Table of crystals of space group C2/m with computed volume per atom, Debye temperature and bulk modulus

The table below lists volume per atom, Debye temperature and bulk modulus for 11 crystals of space group C2/m, all calculated with MACE-MPA-0 in MACE 0.3.16.

| crystal | volume per atom (Å³) | elastic Debye temperature (K) | bulk modulus (GPa) |
|---|---|---|---|
| CsYNi4As4 | 21.1 | 230.21 | 43.82 |
| Rb2LaLuS4 | 28.8 | 250.21 | 38.38 |
| Na2LaLuS4 | 24.0 | 268.96 | 38.09 |
| K2LaLuS4 | 27.2 | 273.92 | 39.00 |
| Ba2Sn3O8 | 16.8 | 316.71 | 91.98 |
| BaZrAl8 | 20.8 | 334.31 | 64.21 |
| CoPt2Rh | 14.4 | 348.38 | 246.44 |
| Mg5ZnSe6 | 20.6 | 355.71 | 62.89 |
| Co3Pd | 12.2 | 447.88 | 181.45 |
| Sr2ZrSnO6 | 14.0 | 500.68 | 145.31 |
| MnCrB8 | 7.5 | 1167.14 | 300.12 |

Looking at the Debye temperature, MnCrB8 sits at the top with 1167.14 K, while CsYNi4As4 is at the bottom with 230.21 K. For most of these crystals, a higher Debye temperature goes along with a smaller volume per atom.

The tendency does not hold for K2LaLuS4 compared with CsYNi4As4. Although the Debye temperature of K2LaLuS4 is higher, at 273.92 K against 230.21 K, its volume per atom of 27.2 Å³ is larger than the 21.1 Å³ of CsYNi4As4. Look at Na2LaLuS4 268.96 K, K2LaLuS4 273.92 K, Rb2LaLuS4 250.21 K: a single element moves down its group, yet the Debye temperature follows no steady trend.